I ran PBE calculations in VASP on 17 crystals that contain aluminium to get their formation energies. The table gives the results. The mean atomic mass is not a result of the calculations. It follows directly from the formula.

\begin{tabular}{lrr}
\hline
crystal & formation energy (eV/atom) & mean atomic mass (u) \\
\hline
YV4Al8 (I4/mmm) & -0.264 & 39.12 \\
Al8CuAg3 (C222) & -0.011 & 50.25 \\
Mg5ZnAl3GaO12 (Cm) & -2.507 & 24.07 \\
Al2GaBSb4 (P3m1) & 0.113 & 77.69 \\
Al8Te3Se2S3 (P4mm) & -0.196 & 53.30 \\
Sc6Al16Co7 (Fm-3m) & -0.567 & 38.41 \\
AlAgSn2O6 (P4/mmm) & -0.970 & 46.83 \\
AlB5Sb6 (P3m1) & 0.383 & 67.63 \\
AlBSbN (Pmm2) & 0.012 & 43.39 \\
AlIn5N6 (Cm) & -0.114 & 57.09 \\
CrAlCoSb (P2\_1) & 0.036 & 64.92 \\
AlIn2As3 (Cc) & -0.317 & 80.23 \\
Lu12Al2FeNi2 (I4/mmm) & -0.244 & 136.87 \\
AlAuTe2 (I4/mcm) & 0.040 & 119.79 \\
AlInCu2O4 (P3m1) & -1.268 & 41.61 \\
CaHfAl2O6 (R32) & -3.066 & 36.85 \\
Al3GaB2P6 (Pm) & -0.316 & 29.84 \\
\hline
\end{tabular}

In this set the formation energy is lowest for CaHfAl2O6 (-3.066 eV/atom) and highest for AlB5Sb6 (0.383 eV/atom). Where the mean atomic mass is higher, the formation energy tends to be higher too, with some exceptions.

AlIn2As3 does not fit this: its mean atomic mass is higher than that of AlBSbN (80.23 u against 43.39 u), yet its formation energy is lower (-0.317 eV/atom against 0.012 eV/atom). Lu12Al2FeNi2 and CrAlCoSb are another exception: Lu12Al2FeNi2 has the higher mean atomic mass (136.87 u against 64.92 u), yet its formation energy is lower (-0.244 eV/atom against 0.036 eV/atom). For the 4 entries that contain oxygen, the mean formation energy comes to -1.953 eV/atom, compared with -0.111 eV/atom for all others.

Calculations like these do not show whether all of these crystals can be made, and some of them exist only on paper.